**Crystals that contain silver: Poisson's ratio and elastic constant C11**

The values of Poisson's ratio and elastic constant C11 in the table come from vdW-DF-cx calculations in SIESTA 5.4.2 on 8 crystals that contain silver.

| crystal | Poisson's ratio | C11 (GPa) |
|---|---|---|
| Zn2AgAu (Heusler) | 0.377 | 163.05 |
| Ni2AgSn (Heusler) | 0.388 | 160.19 |
| Cd2AgAu (Heusler) | 0.388 | 118.87 |
| AgGaS2 (P-4m2) | 0.386 | 104.03 |
| GaAgTe2 (P-4m2) | 0.365 | 75.61 |
| ZnAg2SnS4 (I-42m) | 0.382 | 69.88 |
| Li2AgAu (Heusler) | 0.324 | 69.57 |
| Li2InAg (F-43m) | 0.311 | 60.95 |

Of all entries, Zn2AgAu has the highest elastic constant C11, at 163.05 GPa, and Li2InAg has the lowest, at 60.95 GPa. Where the Poisson's ratio is higher, the elastic constant C11 is usually higher too. One exception involves Cd2AgAu and Zn2AgAu. The Poisson's ratio of Cd2AgAu is higher (0.388 against 0.377), but its elastic constant C11 is lower (118.87 GPa against 163.05 GPa). The Poisson's ratio barely separates Ni2AgSn (0.388) from AgGaS2 (0.386), yet their elastic constant C11 differs clearly, at 160.19 GPa and 104.03 GPa.